## Summary of calculated maximum atomic spin moment and density of states near the Fermi level in crystals of space group P-6m2

We calculated the maximum atomic spin moment and density of states near the Fermi level of 13 crystals of space group P-6m2 with WC, using FLEUR, and collect the results here. All calculations start from structures relaxed with PBE.

<table>
<tr><th>crystal</th><th>max. spin moment of an atom (μB)</th><th>DOS within 0.2 eV of the Fermi level (states/eV per atom)</th></tr>
<tr><td>TiNbN2</td><td>0.0</td><td>0.63</td></tr>
<tr><td>GaFe6Bi</td><td>2.4</td><td>0.67</td></tr>
<tr><td>Cr3Fe3Sn2</td><td>2.2</td><td>0.72</td></tr>
<tr><td>Mn2PI</td><td>3.5</td><td>0.77</td></tr>
<tr><td>NbVC2</td><td>0.4</td><td>0.82</td></tr>
<tr><td>Mn6GaBi</td><td>1.8</td><td>0.96</td></tr>
<tr><td>Co3Pd</td><td>1.8</td><td>1.03</td></tr>
<tr><td>AlCo2Ag</td><td>1.1</td><td>1.20</td></tr>
<tr><td>Eu3BiP</td><td>6.8</td><td>1.28</td></tr>
<tr><td>PdRu4Si</td><td>0.6</td><td>1.40</td></tr>
<tr><td>V6CoCu</td><td>0.5</td><td>1.54</td></tr>
<tr><td>Ni3Pt</td><td>0.8</td><td>2.06</td></tr>
<tr><td>Ni3Pd</td><td>0.8</td><td>2.12</td></tr>
</table>

Of all the crystals listed, Eu3BiP has the largest maximum atomic spin moment (6.8 μB) and TiNbN2 the smallest (0.0 μB). Knowing the density of states near the Fermi level of a crystal here tells you little about its maximum atomic spin moment. The mean maximum atomic spin moment is 3.7 μB for the 3 crystals that contain bismuth and 1.2 μB for all others.